The band gap, surface energy and mean nearest-neighbour distance of 13 films with (110) faces that contain selenium fill the table below. None of these numbers is measured. The unnamed code computes them all with PBE.

```
crystal          crystal structure    film  band gap (eV)  surface energy (J/m²)  mean nearest-neighbour distance (Å)
Sb4Te3Se3(110)                C2/m   7.0 Å           0.87                  0.135                                 2.71
AlAgSe2(110)                 I-42d  10.7 Å           1.63                  0.311                                 2.44
Rb2Se(110)            antifluorite  11.5 Å           1.54                  0.206                                 3.43
InAgSe2(110)                 I-42d  10.9 Å           0.91                  0.265                                 2.60
SnPb3Te3Se(110)             P4/mmm   6.4 Å           0.92                  0.081                                 2.97
HgSe(110)              zinc blende   8.9 Å           0.58                  0.117                                 2.63
MgZnSe2(110)                P4/mmm  10.9 Å           0.00                  0.204                                 2.60
ZnSe(110)              zinc blende  10.1 Å           1.72                  0.316                                 2.44
AlCuSe2(110)                 I-42d   8.0 Å           1.43                  0.358                                 2.37
In2TeSe(110)                P4/mmm  12.2 Å           0.00                  0.126                                 2.92
HfPtSe2S2(110)                Imm2   5.3 Å           0.27                  0.453                                 2.42
PbSe(110)                rock salt   6.6 Å           0.00                  0.508                                 3.03
Pb5Se3S2(110)                 C2/m  16.4 Å           0.94                  0.306                                 2.87
```

We find no obvious pattern linking the band gap to the mean nearest-neighbour distance across the table.